## The effective electron mass and band gap of crystals that contain magnesium

Calculations with r2SCAN+D3(BJ) in VASP give the effective electron mass and band gap of the 9 crystals that contain magnesium collected in the table. The crystal structures had been relaxed beforehand with another method, r2SCAN. Note the difference in kind: the mean atomic mass comes from the formula, not from the calculations.

\begin{tabular}{lrrr}
\hline
crystal & electron mass (mₑ) & band gap (eV) & mean atomic mass (u) \\
\hline
MgZn2CdO4 (Pm) & 0.217 & 1.2 & 41 \\
MgSiAsP (I2\_12\_12\_1) & 0.345 & 1.6 & 40 \\
MgZnGa2In2O8 (Pm) & 0.247 & 2.2 & 42 \\
MgPbAsP (I2\_12\_12\_1) & 0.058 & 0.5 & 84 \\
Mg2GeO4 (P-3m1) & 0.398 & 4.3 & 26 \\
MgGeN2 (R3m) & 0.160 & 0.7 & 31 \\
MgSnAsP (I2\_12\_12\_1) & 0.126 & 1.4 & 62 \\
Mg3HgSe2S2 (Pmm2) & 0.229 & 1.8 & 62 \\
MgZn4O5 (R-3m) & 0.248 & 2.0 & 37 \\
\hline
\end{tabular}

Of all the crystals listed, Mg2GeO4 has the largest effective electron mass (0.398 mₑ) and MgPbAsP the smallest (0.058 mₑ). There is a tendency for band gap and effective electron mass to go together: a larger band gap generally comes with a larger effective electron mass. An exception is MgZnGa2In2O8: its band gap is larger than that of MgSiAsP (2.2 eV against 1.6 eV), yet its effective electron mass is smaller (0.247 mₑ against 0.345 mₑ).